### Crystals of space group P1 that contain oxygen: lattice parameter b, lattice parameter a and effective electron mass

The rows hold 6 crystals of space group P1 that contain oxygen. Their lattice parameter b, lattice parameter a and effective electron mass are calculated values, obtained with r2SCAN+rVV10 in the unnamed plane-wave code. The mean atomic masses need no calculation. The formulas fix them.

```
crystal	mean atomic mass (u)	b (Å)	a (Å)	electron mass (mₑ)
Y2TaNbO8	48.3	5.184	5.1495	1.5
TaVMoO8	41.4	5.385	5.3754	0.8
KNaLi6Pb2O8	35.9	5.948	5.8156	0.5
Sc3AlGa4O12	31.6	6.419	6.2723	0.4
ScAlGa2O6	30.7	6.297	6.1436	0.4
ScAl3Ga4O12	29.8	6.289	6.0477	0.4
```

Sc3AlGa4O12 has the largest lattice parameter a in the table, 6.2723 Å. Y2TaNbO8 has the smallest lattice parameter a, 5.1495 Å. The order by lattice parameter a and the order by lattice parameter b agree, with no exception. The mean lattice parameter a is 6.1545 Å for the 3 crystals that contain gallium, and 5.4468 Å for the rest.